## Crystals that contain hafnium and their minimum direct gaps

The minimum direct gaps shown here for 11 crystals that contain hafnium were not measured but calculated, with PBE0@PBE as implemented in GPAW 26.7.0. These calculations were performed on structures relaxed in advance with PBEsol. Values of the mean atomic mass were taken from the chemical formula and did not come from the calculations.

| crystal | structure | minimum direct gap (eV) | mean atomic mass (u) |
|---|---|---|---|
| Hf3N2O3 | Cmcm | 5.58 | 76 |
| Hf5SiN8 | F-43m | 2.92 | 74 |
| Hf3Sn3N8 | R-3m | 3.68 | 72 |
| ZrHfSeO3 | Pmm2 | 2.84 | 66 |
| HfSnO4 | I4_1/a | 5.55 | 60 |
| Sr3Hf2SnO9 | P-3m1 | 7.07 | 59 |
| ZrHfO4 | P2_1/m | 7.09 | 56 |
| Zr2HfO6 | C2 | 6.95 | 51 |
| Hf2SiGeO8 | I-4 | 7.49 | 49 |
| Zr3HfO8 | P-42m | 6.99 | 48 |
| HfSiO4 | I4_1/amd | 8.58 | 45 |

Of the crystals in the table, HfSiO4 had the largest minimum direct gap, at 8.58 eV, and ZrHfSeO3 the smallest, at 2.84 eV. The mean atomic mass and the minimum direct gap tended to move in opposite directions: where the mean atomic mass was higher, the minimum direct gap was usually smaller. An exception to this tendency was Hf3N2O3: its mean atomic mass was higher than that of ZrHfSeO3 (76 u against 66 u), yet its minimum direct gap was larger (5.58 eV against 2.84 eV). Averaged over the 3 crystals that contain nitrogen, the minimum direct gap was 4.06 eV, compared with 6.57 eV for the remaining crystals.